### Computed basal-plane lattice thermal conductivity at 300 K and elastic constant C13, crystals that contain phosphorus

This table collects basal-plane lattice thermal conductivity at 300 K and elastic constant C13 for 8 crystals that contain phosphorus, all obtained from PBEsol calculations in the unnamed code.

```
crystal             basal-plane lattice thermal conductivity at 300 K (W/(m K))  C13 (GPa)
Al6SbP5 (P3m1)                                                            32.73         41
AlGa4As2P3 (R3m)                                                          31.86         38
Ga3In2As2P3 (R3m)                                                         19.42         37
AlIn4As2P3 (R3m)                                                          18.46         37
Ga2In4As3P3 (P3m1)                                                        16.73         35
Al2In4As5P (P3m1)                                                         16.17         33
AlIn5As2P4 (P3m1)                                                         12.98         29
In5SbAsP3 (R3m)                                                           10.44         34
```

The elastic constant C13 ranges from 29 GPa for AlIn5As2P4 to 41 GPa for Al6SbP5. Sorting by elastic constant C13 shows a tendency: a higher elastic constant C13 is usually paired with a higher basal-plane lattice thermal conductivity at 300 K. Compare In5SbAsP3 and Al2In4As5P. The elastic constant C13 is 34 GPa for In5SbAsP3 and 33 GPa for Al2In4As5P, and the basal-plane lattice thermal conductivity at 300 K is 10.44 W/(m K) for In5SbAsP3 and 16.17 W/(m K) for Al2In4As5P. The crystal with the higher elastic constant C13 thus has the lower basal-plane lattice thermal conductivity at 300 K, against the tendency.